All values of gap between filled and empty levels and maximum atomic spin moment in this table come from AM05 calculations performed with SIESTA on 9 point defects in crystals that contain sulfur. The geometries used here come from an earlier relaxation with PBE.

```
crystal   crystal structure                                            defect  gap between filled and empty levels (eV)  max. spin moment of an atom (μB)
MgCdS2                 P3m1                        Mn-doped, cell of 36 atoms                                     1.612                               4.5
S                    P3_121                        Sb-doped, cell of 27 atoms                                     0.639                               0.7
KSbP2S7                  C2  Sb-on-S antisite (site 1 of 4), cell of 33 atoms                                     0.548                               0.7
LiScS2                 P3m1                        As-doped, cell of 36 atoms                                     0.424                               0.6
Mg4Te3S                P3m1                  H interstitial, cell of 33 atoms                                     0.339                               0.4
MoS2                      –         Mo-on-S antisite, sheet, cell of 36 atoms                                     0.206                               1.8
GaS                       –                                   12.5% As, sheet                                     0.097                               0.4
Mg8SeS7                P3m1        Mg vacancy (site 4 of 8), cell of 47 atoms                                     0.000                               0.4
Li5CuSO2             P4/mmm                S-on-Cu antisite, cell of 36 atoms                                     0.000                               0.5
```

In most cases, a larger gap between filled and empty levels goes together with a larger maximum atomic spin moment. One deviation concerns As-doped LiScS2 and the Mo-on-S antisite in MoS2, where the gap between filled and empty levels is larger for As-doped LiScS2 (0.424 eV, compared with 0.206 eV for the Mo-on-S antisite in MoS2) but the maximum atomic spin moment of As-doped LiScS2 (0.6 μB) is smaller than that of the Mo-on-S antisite in MoS2 (1.8 μB).